# Calculated effective hole mass and effective electron mass of crystals that contain antimony

This table covers 9 crystals that contain antimony. The effective hole mass and effective electron mass shown for each were computed with GLLB-SC, and the runs were done in GPAW. We took the structures as relaxed with PBE and did not relax them again.

```
crystal       structure  hole mass (mₑ)  electron mass (mₑ)
TaFeSb     half-Heusler            0.97               0.378
ScPb2SbO6          Imm2            0.84               0.435
BaSbCl               Cc            0.83               0.351
Tl3SbTe3            R3m            0.81               0.223
Li3Sb             Fm-3m            0.32               0.357
CaMg2Sb2          P-3m1            0.26               0.327
Ga8SbP7              Cm            0.24               0.170
Al2GaSb3           P3m1            0.12               0.056
GaAlSb2             R3m            0.09               0.033
```

If you sort the crystals by effective electron mass, the effective hole mass mostly increases along with it, though a few crystals break the pattern. One exception is ScPb2SbO6, with an effective electron mass of 0.435 mₑ and an effective hole mass of 0.84 mₑ, compared with TaFeSb, with an effective electron mass of 0.378 mₑ and an effective hole mass of 0.97 mₑ. Its effective electron mass is larger, but its effective hole mass is smaller. The effective electron mass of BaSbCl (0.351 mₑ) is close to that of Li3Sb (0.357 mₑ), yet their effective hole mass differs clearly, at 0.83 mₑ and 0.32 mₑ. Of all the crystals listed, TaFeSb has the largest effective hole mass (0.97 mₑ) and GaAlSb2 the smallest (0.09 mₑ).